The table lists the calculated maximum gap near the Fermi level and change in volume per atom of 8 point defects in crystals that contain lithium. All values were obtained with PBEsol in GPAW.

| crystal | crystal structure | defect | max. gap near the Fermi level (eV) | change in volume (%) |
|---|---|---|---|---|
| LiZnP | half-Heusler | Pb-doped, cell of 48 atoms | 1.04 | 3.870 |
| SrLi3GaTe4 | P-43m | Zn-doped, cell of 36 atoms | 0.99 | 0.307 |
| LiIn2CuSe4 | I-4 | 12.5% Ti | 0.70 | -0.806 |
| LiH | rock salt | Pd-doped, cell of 54 atoms | 0.79 | 0.760 |
| LiC | Immm | Ca-doped, cell of 32 atoms | 2.85 | 3.956 |
| NaLi2H3 | P-3m1 | K-doped, cell of 54 atoms | 3.71 | 2.812 |
| Li2ZnCdP2 | R3m | Pd-doped, +2% biaxial strain in the (0001) plane, cell of 24 atoms | 0.38 | -0.484 |
| LiCu3I4 | P-43m | Te-doped, cell of 32 atoms | 1.53 | -0.392 |

In general, a larger change in volume per atom is accompanied by a larger maximum gap near the Fermi level. This trend is not followed by Pd-doped LiH and Te-doped LiCu3I4. For Pd-doped LiH, the change in volume per atom is 0.760 % and the maximum gap near the Fermi level is 0.79 eV, while for Te-doped LiCu3I4 they are -0.392 % and 1.53 eV. Thus the change in volume per atom of Pd-doped LiH is larger, but its maximum gap near the Fermi level is smaller.